# Selenium vacancies in crystals that contain sulfur: maximum gap near the Fermi level and defect formation energy

For 18 selenium vacancies in crystals that contain sulfur we computed the maximum gap near the Fermi level and defect formation energy with r2SCAN in VASP, and the results are collected in the table.

| crystal | crystal structure | defect | max. gap near the Fermi level (eV) | defect formation energy (eV) |
|---|---|---|---|---|
| Zn2SeS | P-4m2 | Se vacancy, cell of 31 atoms | 2.26 | 3.82 |
| Rb2Li2SeS | P2_1/m | Se vacancy, cell of 23 atoms | 2.18 | 5.08 |
| Zn4TeSe2S | I-42m | Se vacancy, cell of 31 atoms | 2.02 | 3.78 |
| Zn5TeSe3S | Imm2 | Se vacancy (site 2 of 3), cell of 29 atoms | 1.80 | 4.03 |
| Cd2SeS | P-4m2 | Se vacancy, cell of 31 atoms | 1.80 | 3.09 |
| ZnCd2SeS2 | P3m1 | Se vacancy, cell of 23 atoms | 1.63 | 2.45 |
| Al4TeSeS2 | – | Se vacancy, sheet, cell of 31 atoms | 1.49 | 3.86 |
| Cd4SeS3 | P3m1 | Se vacancy, cell of 31 atoms | 1.47 | 2.91 |
| Cd6Se5S | Cm | Se vacancy (site 5 of 5), cell of 23 atoms | 1.45 | 2.99 |
| Cd4Hg2Se3S3 | Cm | Se vacancy (next to 3 Cd and 1 Hg), cell of 23 atoms | 1.30 | 2.06 |
| Ga2SeS | – | Se vacancy, sheet, cell of 35 atoms | 1.26 | 2.76 |
| ZnCd6Se3S4 | R3m | Se vacancy (site 3 of 3), cell of 41 atoms | 1.22 | 2.78 |
| Cd3HgTe2SeS | Cm | Se vacancy, cell of 31 atoms | 0.99 | 2.03 |
| Zn3Hg3Te2Se3S | P31m | Se vacancy, cell of 35 atoms | 0.98 | 1.38 |
| Sn2SeS3 | – | Se vacancy, sheet, cell of 35 atoms | 0.92 | 1.69 |
| ZnHg3Se2S2 | Pmm2 | Se vacancy, cell of 31 atoms | 0.89 | 1.43 |
| Cd5HgSe5S | R3 | Se vacancy (site 3 of 3), cell of 23 atoms | 0.89 | 2.38 |
| Sn4Se5S3 | Cm | Se vacancy (site 1 of 3), cell of 23 atoms | 0.41 | 1.35 |

Most crystals with a higher defect formation energy also show a larger maximum gap near the Fermi level, but this holds as a tendency rather than a rule. The tendency does not hold for the Se vacancy in Cd6Se5S and the Se vacancy in ZnCd2SeS2. The defect formation energy of the Se vacancy in Cd6Se5S is higher, 2.99 eV compared with 2.45 eV, but its maximum gap near the Fermi level, 1.45 eV, is smaller than that of the Se vacancy in ZnCd2SeS2, 1.63 eV.

We see the same kind of deviation for the Se vacancy in Al4TeSeS2 relative to the Se vacancy in Cd2SeS. Its defect formation energy is higher (3.86 eV, compared with 3.09 eV for the Se vacancy in Cd2SeS), and still its maximum gap near the Fermi level is smaller, at 1.49 eV as opposed to 1.80 eV. The Se vacancy in Zn2SeS and the Se vacancy in Al4TeSeS2 have almost the same defect formation energy, 3.82 eV and 3.86 eV, but their maximum gap near the Fermi level differs clearly, 2.26 eV against 1.49 eV.

We treat the defects as neutral, and the defect energies assume that atoms are exchanged with the pure elements.